Listed below are distance to the site's neighbours, change in volume per atom and substitution energy of 8 gallium-doped crystals. All values were calculated with MACE-MPA-0 using MACE 0.3.16.

```
crystal	crystal structure	defect	mean distance to neighbours (Å)	change in volume (%)	substitution energy (eV)
Si3Sn	R3m	Ga-doped, +3% biaxial strain in the (0001) plane, cell of 28 atoms	2.57	0.12	-0.1
Ge2SiN4	Cc	Ga-doped, cell of 28 atoms	1.93	-0.13	0.0
Mn3Ge	P6_3/mmc	Ga-doped, cell of 24 atoms	2.58	0.70	0.2
AlAs	zinc blende	Ga-doped, cell of 54 atoms	2.49	0.06	0.3
Mn3Al10	P6_3/mmc	Ga-doped, cell of 26 atoms	2.82	0.16	0.3
Si3GeC2	I-4m2	Ga-doped, cell of 30 atoms	2.06	0.90	0.8
AlRh	CsCl type	Ga-doped, cell of 32 atoms	2.68	0.89	2.9
KMgF3	cubic perovskite	Ga-doped, cell of 40 atoms	1.96	1.38	4.4
```

Ga-doped KMgF3 has the largest change in volume per atom in the table, 1.38 %. The smallest belongs to Ga-doped Ge2SiN4, with −0.13 %. Substitution energy and change in volume per atom tend to rise together in this table. Ga-doped AlAs and Ga-doped Mn3Ge go against this tendency. The substitution energy of Ga-doped AlAs is 0.3 eV and that of Ga-doped Mn3Ge is 0.2 eV, but the change in volume per atom of Ga-doped AlAs, 0.06 %, is smaller than that of Ga-doped Mn3Ge, 0.70 %.

The defects are neutral, and their energies are for atoms exchanged with the pure elements.